The table below lists maximum shift of a host atom, defect formation energy and outward shift of the neighbours for 10 point defects in crystals that contain carbon, all calculated with PBE in VASP.

| crystal | crystal structure | defect | max. shift of a host atom (Å) | defect formation energy (eV) | mean outward shift of neighbours (Å) |
|---|---|---|---|---|---|
| Nb2AlC | P6_3/mmc | C vacancy, cell of 31 atoms | 0.0 | 2.538 | 0.009 |
| Hf4CN3 | Pm-3m | N-on-C antisite, cell of 32 atoms | 0.0 | -1.216 | 0.025 |
| Ti4Al2CN | P-3m1 | Al vacancy, cell of 31 atoms | 0.0 | 3.011 | -0.001 |
| ZrTiC2 | R-3m | Ti-on-Zr antisite, cell of 28 atoms | 0.1 | 0.200 | -0.060 |
| SiC | P6_3mc | C vacancy (site 2 of 2), −0.75% biaxial strain in the (0001) plane, cell of 31 atoms | 0.1 | 4.002 | 0.000 |
| ZrTaC2 | P4/mmm | C vacancy (next to 4 Ta and 2 Zr), −1.6% biaxial strain in the (001) plane, cell of 31 atoms | 0.1 | 0.652 | 0.095 |
| ZrHf3CN3 | I4mm | Hf vacancy (next to 2 C and 4 N), cell of 31 atoms | 0.1 | 3.883 | 0.092 |
| TaSiC2 | P6_3mc | Ta-on-Si antisite, cell of 32 atoms | 0.2 | 0.153 | 0.122 |
| Na5C3N6 | Im-3m | Na vacancy (site 2 of 2), cell of 27 atoms | 0.2 | 3.262 | 0.196 |
| VTlC2 | R3m | C vacancy (3-fold site), cell of 27 atoms | 0.4 | 0.563 | 0.134 |

The outward shift of the neighbours is largest for the Na vacancy in Na5C3N6, at 0.196 Å, and smallest for the Ti-on-Zr antisite in ZrTiC2, at -0.060 Å. In most cases a larger outward shift of the neighbours goes along with a larger maximum shift of a host atom. Compare the N-on-C antisite in Hf4CN3 with the Ti-on-Zr antisite in ZrTiC2: the N-on-C antisite in Hf4CN3 has the larger outward shift of the neighbours, 0.025 Å against -0.060 Å, and still its maximum shift of a host atom is smaller, 0.0 Å against 0.1 Å.